Calculated maximum atomic spin moment, gap between filled and empty levels and defect formation energy for fluorine interstitials

The maximum atomic spin moment, gap between filled and empty levels and defect formation energy below were calculated for 6 fluorine interstitials with PBEsol, using SIESTA.

```
crystal,crystal structure,defect,max. spin moment of an atom (μB),gap between filled and empty levels (eV),defect formation energy (eV)
CdPtF6,R-3,"F interstitial, cell of 33 atoms",0.18,0.00,-0.2
PbClF,Pmmn,"F interstitial, −2% biaxial strain in the (100) plane, cell of 25 atoms",0.32,0.20,-0.2
InGaZnO4,R3m,"F interstitial, cell of 29 atoms",0.13,0.00,-0.1
SnO2,P4_2/mnm,"F interstitial, cell of 25 atoms",0.35,0.33,0.4
GaIn3O6,R3,"F interstitial, cell of 41 atoms",0.14,0.00,0.5
K4PtGeF12,P-3m1,"F interstitial, cell of 37 atoms",0.48,0.14,0.8
```

In most cases, a crystal with a larger maximum atomic spin moment also has a larger gap between filled and empty levels. Compare the F interstitial in K4PtGeF12 and the F interstitial in PbClF: the maximum atomic spin moment of the F interstitial in K4PtGeF12 is larger (0.48 μB against 0.32 μB), but its gap between filled and empty levels is smaller (0.14 eV against 0.20 eV).

The defects are neutral, and their energies are for atoms exchanged with the pure elements.